This section turns to 13 crystals of space group P2_1/m, whose formation energy, volume per atom and band gap were computed with PBE+D3(BJ) as implemented in VASP and are listed in the table that follows.

| crystal | formation energy (eV/atom) | volume per atom (Å³) | band gap (eV) |
|---|---|---|---|
| TaVO5 | −2.50 | 12.151 | 1.8 |
| ZnSnO2 | −1.24 | 15.048 | 0.9 |
| Hf2TeSe3 | −1.20 | 25.488 | 0.0 |
| CdSnO2 | −1.14 | 17.190 | 0.5 |
| WMoS4 | −0.79 | 17.594 | 0.0 |
| ZrSnTeSe3 | −0.75 | 26.637 | 0.0 |
| ZnSeCl | −0.70 | 21.769 | 0.0 |
| HfTe3 | −0.65 | 27.726 | 0.0 |
| WMoSe4 | −0.50 | 20.285 | 0.0 |
| TiMoTe4 | −0.45 | 25.079 | 0.0 |
| NbWTe4 | −0.25 | 24.732 | 0.0 |
| WMoTe4 | −0.16 | 24.439 | 0.0 |
| AsP2 | 0.15 | 17.428 | 0.0 |

The band gap and the formation energy tend to run in opposite directions here: a larger band gap usually goes together with a lower formation energy. CdSnO2 runs against this tendency: its band gap of 0.5 eV is larger than that of Hf2TeSe3 (0.0 eV), yet its formation energy, −1.14 eV/atom, is higher than the −1.20 eV/atom found for Hf2TeSe3. Within this set, AsP2 has the highest formation energy, at 0.15 eV/atom, whereas TaVO5 has the lowest formation energy, at −2.50 eV/atom.